This screening covers 10 point defects in crystals that contain germanium. For each crystal, the change in volume per atom and distance to the site's neighbours were computed at the CHGNet 0.3.0 level using the chgnet package.

```
crystal     crystal structure                      defect  change in volume (%)  mean distance to neighbours (Å)
Ge                    diamond                     3.12% N                −3.159                            2.054
Ti5Ge3O              P6_3/mcm  Mn-doped, cell of 36 atoms                −1.435                            2.574
SiGeO4                   Cmmm  Al-doped, cell of 24 atoms                −0.772                            1.895
SiGeSn                   P3m1  Sb-doped, cell of 24 atoms                 0.050                            2.620
Si3Ge3N8                   Pm                    16.7% Al                 0.071                            1.856
Si4Ge                      Cm                      25% Ga                 0.182                            2.462
Si3Ge2SnN8                 Pm  In-doped, cell of 28 atoms                 0.648                            2.098
Si4Ge5Sn                   Cm  Sb-doped, cell of 30 atoms                 1.984                            2.692
Si7Ge                      Cm                    14.3% Al                 3.276                            2.480
SiGeN2O                  P2_1                       25% S                 9.505                            2.273
```

Of all crystals listed, SiGeN2O with 25% S has the largest change in volume per atom (9.505 %). Ge with 3.12% N has the smallest change in volume per atom (−3.159 %). Knowing the distance to the site's neighbours of a crystal in this table does not help predict its change in volume per atom. Splitting the table helps here. The 3 crystals that contain nitrogen average 3.408 % in change in volume per atom, and the rest average 0.018 %.